The densities of states near the Fermi level of 11 crystals of space group Pm were calculated with VASP at the TPSS level and are collected in the table. The crystal structures had been relaxed beforehand with r2SCAN. Note on the columns: the mean atomic mass is taken from the formula, not calculated.

```
crystal      DOS within 0.2 eV of the Fermi level (states/eV per atom)  mean atomic mass (u)
Hf3Pt4Si                                                          0.51                   168
Pt4SiSn3                                                          0.27                   146
Pt4SiGe3                                                          0.25                   128
AlW2Mo3                                                           0.55                   114
Cu2AgSn                                                           0.25                    88
HfTaPd2Si4                                                        0.31                    86
TiPdPt2Si4                                                        0.56                    82
ZrPd3Si2Ge2                                                       0.51                    76
Zr2NiPtSi4                                                        0.54                    69
Ni4SiGe3                                                          0.31                    60
HfTi3Si4                                                          0.29                    54
```

Across these crystals, the mean atomic mass shows no clear trend with the density of states near the Fermi level.